**Band gap, mean nearest-neighbour distance and surface energy across films with (11-20) faces that contain nitrogen, as calculated**

Each of the 6 films with (11-20) faces that contain nitrogen in this table has its band gap, mean nearest-neighbour distance and surface energy from a PBEsol calculation run in SIESTA 5.4.2.

```
crystal         crystal structure   film  band gap (eV)  mean nearest-neighbour distance (Å)  surface energy (J/m²)
Ga2PN(11-20)                 P3m1  7.0 Å            1.1                                 2.02                    0.5
HfWN2(11-20)                P-6m2  7.3 Å            0.0                                 2.08                    1.2
InN(11-20)               wurtzite  5.4 Å            0.5                                 2.11                    1.5
Ca2N(11-20)                  R-3m  5.3 Å            0.0                                 2.24                    1.1
BN(11-20)                wurtzite  6.4 Å            3.6                                 1.50                    2.9
AlInSbN(11-20)               P3m1  9.7 Å            0.0                                 2.13                    0.3
```

Where the band gap is larger, the mean nearest-neighbour distance is usually smaller. The rule does not hold for every pair. InN(11-20) has a larger band gap than HfWN2(11-20) (0.5 eV against 0.0 eV), yet a larger mean nearest-neighbour distance (2.11 Å against 2.08 Å).